For 9 crystals of space group I-4m2 that contain sulfur, the table gives the formation energy and lattice parameter a as calculated with PBE in GPAW.

```
crystal,formation energy (eV/atom),a (Å)
GaGeSbS4,-0.22,5.392
Ge4TeSeS2,-0.14,5.666
GaGeBiS4,-0.22,5.460
InGeSbS4,-0.25,5.480
GeBiSbS4,-0.19,5.561
GeBi2Te2S2,-0.08,6.007
MgZn2SeS2,-0.98,3.978
ScGeSbS4,-0.75,5.382
YSnSbS4,-0.89,5.590
```

The table places GeBi2Te2S2 at one end of the formation energy range, with -0.08 eV/atom, and MgZn2SeS2 at the other, with -0.98 eV/atom. In most cases, a higher formation energy goes together with a larger lattice parameter a. The tendency does not hold for GaGeSbS4 and YSnSbS4. With -0.22 eV/atom against -0.89 eV/atom, GaGeSbS4 has the higher formation energy, yet its lattice parameter a (5.392 Å) is smaller than that of YSnSbS4 (5.590 Å). Averaging the formation energy gives -0.16 eV/atom over the 3 crystals that contain bismuth and -0.54 eV/atom over the others.